Calculated values: shear modulus, mean nearest-neighbour distance and bulk modulus of crystals of space group I4/mmm that contain platinum

Each of the 9 crystals of space group I4/mmm that contain platinum below is given with its shear modulus, mean nearest-neighbour distance and bulk modulus. These were calculated with MACE-MPA-0 in MACE.

| crystal | shear modulus (GPa) | mean nearest-neighbour distance (Å) | bulk modulus (GPa) |
|---|---|---|---|
| NbPt2 | 47.08 | 2.775 | 244.4 |
| MnFePt6 | 93.79 | 2.773 | 244.2 |
| FeNi4Pt3 | 89.37 | 2.625 | 223.7 |
| NiCu2Pt | 58.65 | 2.612 | 167.5 |
| Fe4Pt | 68.87 | 2.516 | 188.3 |
| Al8Co4Ni2PtRh | 87.04 | 2.495 | 188.0 |
| Ni3PtSi4Ge4 | 34.76 | 2.419 | 131.8 |
| Rb2PtH4 | 7.76 | 2.037 | 19.9 |
| Na2PtH4 | 18.30 | 1.906 | 31.4 |

At 93.79 GPa, the shear modulus of MnFePt6 is the highest here. The shear modulus of Rb2PtH4, 7.76 GPa, is the lowest. In general, the higher the shear modulus, the higher the bulk modulus.

Compare Al8Co4Ni2PtRh and NbPt2. The shear modulus is higher for Al8Co4Ni2PtRh (87.04 GPa) than for NbPt2 (47.08 GPa). The bulk modulus is lower for Al8Co4Ni2PtRh (188.0 GPa) than for NbPt2 (244.4 GPa). Of these crystals, 3 contain iron. Their mean shear modulus is 84.01 GPa, against 42.27 GPa for the others.